Calculations with PBE in the unnamed code gave the formation energy, effective hole mass, density and effective electron mass listed here for 14 crystals that contain thallium.

| crystal | structure | formation energy (eV/atom) | hole mass (mₑ) | density (g/cm³) | electron mass (mₑ) |
|---|---|---|---|---|---|
| ScZnTlO4 | R3m | −1.8363 | 1.4 | 6.6 | 0.22 |
| Y3ZnTlP4 | P-43m | −0.8261 | 0.8 | 4.0 | 0.68 |
| GaTlF4 | I-4m2 | −2.3034 | 1.5 | 5.1 | 0.61 |
| CsTlCl3 | Fm-3m | −1.3660 | 0.6 | 4.0 | 0.33 |
| Cs2InTlCl6 | R3m | −1.4841 | 0.6 | 3.7 | 0.20 |
| InTlPb2I6 | Amm2 | −0.7431 | 1.9 | 5.7 | 0.37 |
| Ba2NaTlI6 | P4/mmm | −1.3687 | 1.8 | 3.5 | 0.67 |
| Cs2InTlCl6 | Fm-3m | −1.5411 | 0.7 | 3.7 | 0.40 |
| In2Tl2IBr2Cl | P4mm | −0.7772 | 0.4 | 5.6 | 0.20 |
| TlPbI3 | Cmcm | −0.7839 | 0.8 | 6.0 | 0.37 |
| Tl2Cd2I3Cl3 | P-4m2 | −0.8461 | 0.5 | 4.8 | 0.40 |
| Cs2TlPb3I9 | P-3m1 | −0.9791 | 0.2 | 4.8 | 0.19 |
| YTlO3 | R32 | −2.0418 | 2.0 | 7.5 | 0.26 |
| TlAu7O4 | C2/m | −0.0299 | 0.4 | 11.5 | 0.90 |

For density, the extremes were TlAu7O4 at 11.5 g/cm³ and Ba2NaTlI6 at 3.5 g/cm³. We saw no clear link between the density and the formation energy of these crystals. Taken as a group, the 3 crystals that contain oxygen averaged 8.5 g/cm³ in density, the remaining ones 4.6 g/cm³.

The calculations gave no answer on whether each of these crystals can be made. Some have been described only on paper.